Calculated band gaps of crystals of two elements

Set: 11 crystals of two elements. Quantities: band gaps. Source: G0W0@PBE calculations in ABINIT. Before these calculations, the geometries were relaxed with PBEsol. Mean atomic mass is a property of the formula, not an output of the calculations.

| crystal | structure | mean atomic mass (u) | band gap (eV) |
|---|---|---|---|
| YF3 | ReO3 type | 36.48 | 10.8 |
| BN | wurtzite | 12.41 | 6.9 |
| ZrO2 | P4_2/mnm | 41.07 | 5.1 |
| AlN | zinc blende | 20.49 | 4.6 |
| Y2O3 | P6/mmm | 45.16 | 3.4 |
| TlCl | CsCl type | 119.91 | 3.2 |
| BeTe | wurtzite | 68.31 | 3.1 |
| CdS | wurtzite | 72.23 | 2.2 |
| PtS | P4_2/mmc | 113.57 | 1.1 |
| Na3Sb | Fm-3m | 47.68 | 1.1 |
| WO3 | ReO3 type | 57.96 | 1.0 |

Top of the range in band gap: YF3, 10.8 eV. Bottom: WO3, 1.0 eV. In most cases, where the band gap is larger, the mean atomic mass is lower. Not all pairs follow the trend. TlCl has a larger band gap than WO3 (3.2 eV vs. 1.0 eV). Its mean atomic mass is higher, though: 119.91 u vs. 57.96 u.